**Calculated maximum atomic spin moment, lattice parameter b and lattice parameter a for crystals of space group Pm that contain nitrogen**

PBEsol calculations in the unnamed plane-wave code supply the maximum atomic spin moment, lattice parameter b and lattice parameter a for the 8 crystals of space group Pm that contain nitrogen of this table. Unlike the other columns, the mean atomic mass follows directly from the formula.

| crystal | max. spin moment of an atom (μB) | b (Å) | a (Å) | mean atomic mass (u) |
|---|---|---|---|---|
| Hf3Nb2Cr3N8 | 2.00 | 3.09 | 5.441 | 62 |
| Zr3Nb2Cr3N8 | 1.98 | 3.11 | 5.445 | 45 |
| VSnN2F2 | 0.69 | 3.17 | 4.773 | 39 |
| Nb2Cr3Mo3N8 | 2.14 | 2.96 | 5.108 | 46 |
| VGeN2F2 | 0.74 | 2.89 | 4.748 | 32 |
| Ti3Nb2Cr3N8 | 1.83 | 2.99 | 5.217 | 37 |
| VSiN2F2 | 0.66 | 2.92 | 5.073 | 24 |
| HfVN2F2 | 0.76 | 3.18 | 4.774 | 49 |

Crystals with a higher mean atomic mass tend to have a larger maximum atomic spin moment, though not in every case. HfVN2F2 has a higher mean atomic mass than Zr3Nb2Cr3N8 (49 u against 45 u). Its maximum atomic spin moment, at 0.76 μB, is nevertheless smaller than the 1.98 μB of Zr3Nb2Cr3N8. The maximum atomic spin moment ranges from 0.66 μB for VSiN2F2 to 2.14 μB for Nb2Cr3Mo3N8. The series Ti3Nb2Cr3N8 1.83 μB, Zr3Nb2Cr3N8 1.98 μB, Hf3Nb2Cr3N8 2.00 μB changes a single element down its group, and the maximum atomic spin moment increases throughout.